**Band gap and maximum zone-centre phonon frequency without LO shift of crystals of space group Fm-3m that contain oxygen, calculated values**

Calculated values of the band gap and maximum zone-centre phonon frequency without LO shift are reported here for 11 crystals of space group Fm-3m that contain oxygen. All calculations used PBEsol as implemented in SIESTA 5.4.2.

| crystal | band gap (eV) | max. phonon at Γ, no LO shift (cm⁻¹) |
|---|---|---|
| Sr2CaMoO6 | 1.96 | 856.05 |
| SrZr2PbO6 | 2.90 | 847.78 |
| YNbPb2O6 | 2.18 | 843.79 |
| Ba2YTaO6 | 3.34 | 824.56 |
| Ba2YNbO6 | 2.92 | 806.06 |
| TiSnPb2O6 | 2.46 | 794.51 |
| Ba2TaAsO6 | 2.34 | 781.48 |
| Ba2ZrTiO6 | 2.29 | 779.81 |
| Na6Se2ClO8F | 3.35 | 776.23 |
| BaSrTa2O6 | 0.00 | 764.50 |
| Ba2YBiO6 | 1.73 | 710.66 |

The maximum zone-centre phonon frequency without LO shift ranges from 710.66 cm⁻¹ for Ba2YBiO6 to 856.05 cm⁻¹ for Sr2CaMoO6. Within this set, the band gap shows no consistent dependence on the maximum zone-centre phonon frequency without LO shift. Separating the table into the 6 crystals that contain barium and the rest gives mean values of maximum zone-centre phonon frequency without LO shift of 777.85 cm⁻¹ and 823.67 cm⁻¹, respectively. Calculations at the PBEsol level typically yield band gaps below the measured values. Whether all of these crystals can be made is not addressed by calculations of this type, and some of them are purely hypothetical.